Project table of crystals of the NiAs type with Fermi velocity, lattice parameter a and density of states near the Fermi level

For this entry we calculated the Fermi velocity, lattice parameter a and density of states near the Fermi level of 8 crystals of the NiAs type, using PW91 as implemented in Quantum ESPRESSO 7.5.

| crystal | mean Fermi velocity (×10⁵ m/s) | a (Å) | DOS within 0.2 eV of the Fermi level (states/eV per atom) |
|---|---|---|---|
| NbS | 2.849 | 3.3250 | 1.33 |
| NbP | 3.539 | 3.4403 | 0.67 |
| NbC | 4.246 | 3.1180 | 0.48 |
| AlCu | 9.494 | 3.8465 | 0.43 |
| CuBi | 8.614 | 4.4162 | 0.41 |
| CuSn | 11.045 | 4.1962 | 0.33 |
| BAs | 11.047 | 3.2724 | 0.32 |
| NbN | 4.478 | 2.9832 | 0.21 |

Of all the entries, NbS has the highest density of states near the Fermi level, at 1.33 states/eV per atom, and NbN has the lowest, at 0.21 states/eV per atom. On the whole, the Fermi velocity goes down as the density of states near the Fermi level goes up. Expect some exceptions. An exception to watch for is AlCu. Its density of states near the Fermi level of 0.43 states/eV per atom is above the 0.21 states/eV per atom of NbN, and still its Fermi velocity (9.494 ×10⁵ m/s) is higher than that of NbN (4.478 ×10⁵ m/s). Split the table in two: the 4 crystals that contain niobium average 0.67 states/eV per atom in density of states near the Fermi level, and the rest average 0.37 states/eV per atom.